For 8 crystals of space group P3m1 that contain sulfur, the table gives band gaps. The values come from PBEsol calculations run in GPAW. The structures used here had earlier been relaxed with PBE. Only the mean atomic mass is not calculated. It is fixed by the formula.

\begin{tabular}{lrr}
\hline
crystal & band gap (eV) & mean atomic mass (u) \\
\hline
MnZn4S5 & 0.3 & 47.7 \\
ZnCdSeS & 0.5 & 72.2 \\
Zn2Cd2TeS3 & 0.0 & 72.4 \\
Hg3SeS2 & 0.0 & 124.1 \\
Be2CdHgS4 & 1.0 & 57.4 \\
ZnCd2Te2S & 0.0 & 96.2 \\
ZrHfTiS6 & 0.0 & 56.7 \\
Mg3SeS2 & 2.4 & 36.0 \\
\hline
\end{tabular}

Split by whether they contain selenium, the crystals differ in mean band gap: 1.0 eV for those 3, 0.3 eV for the others. Crystals with a larger band gap mostly have a lower mean atomic mass. ZnCdSeS and ZrHfTiS6 go against this: ZnCdSeS has the larger band gap of the two (0.5 eV against 0.0 eV), yet its mean atomic mass is higher, 72.2 u against 56.7 u. Be2CdHgS4 and MnZn4S5 are another exception. Be2CdHgS4 has the larger band gap (1.0 eV against 0.3 eV), yet its mean atomic mass is higher, at 57.4 u compared with 47.7 u.